### Density and volume per atom across crystals of space group I-42d

This section reports the density and volume per atom of 9 crystals of space group I-42d. The values were computed at the SevenNet-0 level using SevenNet. Unlike the other columns, the mean atomic mass comes from the formula alone.

\begin{tabular}{lrrr}
\hline
crystal & density (g/cm³) & volume per atom (Å³) & mean atomic mass (u) \\
\hline
ZnSiBi2 & 6.7 & 31.5 & 127.86 \\
MnCdTe2 & 5.1 & 34.1 & 105.64 \\
InAgSe2 & 5.4 & 29.1 & 95.16 \\
GaCuSe2 & 5.3 & 22.6 & 72.80 \\
InAgS2 & 4.7 & 25.4 & 71.70 \\
SnO2 & 3.7 & 22.7 & 50.24 \\
GeO2 & 3.5 & 16.7 & 34.88 \\
MgSiP2 & 2.2 & 21.2 & 28.58 \\
SiO2 & 2.1 & 15.7 & 20.03 \\
\hline
\end{tabular}

The table shows a tendency for the volume per atom to grow as the mean atomic mass grows. The tendency does not hold for ZnSiBi2 and MnCdTe2: ZnSiBi2 has the higher mean atomic mass, 127.86 u against 105.64 u, but a smaller volume per atom, 31.5 Å³ against 34.1 Å³. The volume per atom ranges from 15.7 Å³ for SiO2 to 34.1 Å³ for MnCdTe2. The series SiO2 15.7 Å³, GeO2 16.7 Å³, SnO2 22.7 Å³ shows the volume per atom increasing steadily as one element moves down its group.